Calculated band gap, effective electron mass and effective hole mass of single layers

This table holds calculated band gap, effective electron mass and effective hole mass of 7 single layers. Method: PBEsol+D3(BJ), program: GPAW 26.7.0. All geometries come from an earlier relaxation with r2SCAN+D3(BJ).

| crystal | band gap (eV) | electron mass (mₑ) | hole mass (mₑ) |
|---|---|---|---|
| BiTeI | 1.56 | 0.193 | 0.77 |
| MgZnI4 | 2.31 | 0.668 | 0.50 |
| CdCl2 | 4.05 | 1.341 | 1.05 |
| SnSe2 | 0.78 | 0.315 | 0.35 |
| BiBr3 | 2.90 | 0.504 | 2.67 |
| SnS2 | 1.56 | 0.368 | 0.45 |
| CdI2 | 2.41 | 0.466 | 0.75 |

The effective electron mass and the band gap tend to rise together: a larger effective electron mass mostly comes with a larger band gap. An exception: MgZnI4 has a larger effective electron mass than BiBr3 (0.668 mₑ against 0.504 mₑ), while its band gap is smaller (2.31 eV against 2.90 eV).